Computed maximum zone-centre phonon frequency without LO shift, density and elastic constant C33 of crystals of space group P3_221

For 6 crystals of space group P3_221, we calculated the maximum zone-centre phonon frequency without LO shift, density and elastic constant C33 with PBE+D3(BJ) in VASP, and the results are collected below.

| crystal | max. phonon at Γ, no LO shift (cm⁻¹) | density (g/cm³) | C33 (GPa) |
|---|---|---|---|
| HgS | 321.64 | 8.1 | 49.97 |
| HgTe | 164.18 | 9.0 | 52.22 |
| HgSe | 207.55 | 9.0 | 56.26 |
| Te | 127.13 | 6.6 | 87.06 |
| Se | 202.90 | 5.4 | 98.49 |
| S | 464.19 | 2.2 | 123.74 |

In this set, HgS has the lowest elastic constant C33, at 49.97 GPa, and S the highest elastic constant C33, at 123.74 GPa. There is a general tendency here: where the elastic constant C33 is higher, the density is usually lower. One exception is HgSe against HgS: HgSe has the higher elastic constant C33 (56.26 GPa against 49.97 GPa), yet its density is higher, at 9.0 g/cm³ compared with 8.1 g/cm³.